Computed values of ionisation energy, electron affinity and band gap for films that contain silicon

The following table contains ionisation energy, electron affinity and band gap for 11 films that contain silicon. The values were calculated with CP2K at the PBE level. All crystal structures had first been relaxed with r2SCAN before the values were calculated.

```
crystal          crystal structure              film  ionisation energy (eV)  electron affinity (eV)  band gap (eV)
HfSiO4(100)                P-42_1m             4.5 Å                     8.1                    2.94            5.2
Li2SiO3(110)                Cmc2_1            13.7 Å                     6.9                    2.38            4.5
MgSiN2(11-20)                 R-3m             5.7 Å                     4.8                    2.56            2.3
NbSi2BiO8(100)               I-4m2             6.8 Å                     6.8                    4.57            2.2
TiSiO4(100)                   C2/m             4.4 Å                     6.0                    4.40            1.6
Si2Ge3Sn(100)                I-4m2   4.1 Å, H-capped                     4.7                    3.23            1.5
Si2GeSn(11-20)                P3m1   8.2 Å, H-capped                     4.6                    3.10            1.5
SiGe(11-20)                  P-6m2   9.8 Å, H-capped                     4.6                    3.34            1.3
Si3Ge2Sn(11-20)               P3m1   8.1 Å, H-capped                     4.6                    3.38            1.2
Si3Ge(110)                    Cmcm  12.7 Å, H-capped                     4.7                    3.62            1.0
SiSn(10-10)               wurtzite  11.0 Å, H-capped                     4.5                    3.60            0.9
```

The band gap is mostly larger where the ionisation energy is higher. An exception is formed by Si3Ge(110) and Si2GeSn(11-20): the ionisation energy of Si3Ge(110) (4.7 eV) is higher than that of Si2GeSn(11-20) (4.6 eV), yet its band gap (1.0 eV) is smaller than that of Si2GeSn(11-20) (1.5 eV). Although Li2SiO3(110) and NbSi2BiO8(100) have almost equal ionisation energies, 6.9 eV and 6.8 eV, their band gaps are clearly different, at 4.5 eV and 2.2 eV. For the 4 crystals that contain oxygen, the band gap averages 3.4 eV, whereas the remaining crystals average 1.4 eV. The band gap ranges from 0.9 eV for SiSn(10-10) to 5.2 eV for HfSiO4(100).